**Crystals of space group Amm2 that contain phosphorus: mean nearest-neighbour distance and density**

Calculations with PBE, performed in GPAW 26.7.0, provide the mean nearest-neighbour distance and density of the 8 crystals of space group Amm2 that contain phosphorus tabulated below. Unlike the other columns, the mean atomic mass is derived from the formula alone and not from the calculations.

| crystal | mean nearest-neighbour distance (Å) | mean atomic mass (u) | density (g/cm³) |
|---|---|---|---|
| Al4BiP3 | 2.435 | 51.23 | 3.616 |
| Hf3CoNi2P3 | 2.428 | 89.41 | 10.575 |
| In4As3P | 2.628 | 89.38 | 5.188 |
| La2Be3As3P | 2.366 | 62.29 | 4.326 |
| La2Be3As2P2 | 2.354 | 57.41 | 4.084 |
| Al2Ga2AsP3 | 2.405 | 45.16 | 3.448 |
| CoNi2Cu3P3 | 2.303 | 51.10 | 7.097 |
| Al3GaAsP3 | 2.405 | 39.81 | 3.054 |

The density ranges from 3.054 g/cm³ for Al3GaAsP3 to 10.575 g/cm³ for Hf3CoNi2P3. Crystals with a higher density tend to have a higher mean atomic mass as well, although the relation is not strict. Against this tendency, CoNi2Cu3P3 has a higher density than La2Be3As3P (7.097 g/cm³ and 4.326 g/cm³) but a lower mean atomic mass (51.10 u and 62.29 u). Since density is mean atomic mass over volume per atom, heavier atoms can be outweighed by a larger volume per atom. This is the case for La2Be3As3P, whose volume per atom of 23.91 Å³ exceeds the 11.96 Å³ of CoNi2Cu3P3, making La2Be3As3P the less dense of the two.